Calculated band gaps of crystals of space group P6_3mc

For 8 crystals of space group P6_3mc, the table gives the band gaps, as calculated with GLLB-SC in GPAW 26.7.0. Structural relaxation was done separately, with PBE. The mean atomic mass follows directly from the formula and was not calculated.

| crystal | band gap (eV) | mean atomic mass (u) |
|---|---|---|
| ZnTe | 1.757 | 96.5 |
| ZnSe | 2.119 | 72.2 |
| Zn2HgS3 | 1.567 | 71.3 |
| Ga3As2P | 1.117 | 65.0 |
| Mg2HgS3 | 2.334 | 57.6 |
| Ga2InN3 | 1.206 | 49.4 |
| ZnS | 3.473 | 48.7 |
| SiSnC2 | 2.096 | 42.7 |

Of all entries, ZnS has the largest band gap and Ga3As2P the smallest: 3.473 eV and 1.117 eV. In this table, mean atomic mass and band gap show no clear relation.